For 8 crystals of two elements, density, bulk modulus, mean nearest-neighbour distance and formation energy were calculated with PET-OMat-S using UPET. The results are tabulated below.

| crystal | structure | density (g/cm³) | bulk modulus (GPa) | mean nearest-neighbour distance (Å) | formation energy (eV/atom) |
|---|---|---|---|---|---|
| TaIr | P4/mmm | 19.20 | 261 | 2.8109 | -0.594 |
| CuRu3 | Pmm2 | 11.35 | 254 | 2.6129 | 0.230 |
| Ni3Pd2 | Immm | 10.14 | 181 | 2.4963 | 0.034 |
| TbBi | rock salt | 9.52 | 53 | 3.1779 | -0.864 |
| CoCu4 | R-3m | 8.97 | 151 | 2.5272 | 0.060 |
| InN | NiAs type | 7.94 | 144 | 2.3812 | 0.407 |
| MnTe2 | Fd-3m | 6.30 | 16 | 2.6924 | -0.239 |
| MgAl3 | Cmmm | 2.46 | 58 | 2.9044 | 0.021 |

A higher bulk modulus generally goes with a higher density in this set. An exception: the bulk modulus of InN is higher than that of TbBi (144 GPa against 53 GPa), whereas its density is lower (7.94 g/cm³ against 9.52 g/cm³). The bulk modulus ranges from 16 GPa for MnTe2 to 261 GPa for TaIr.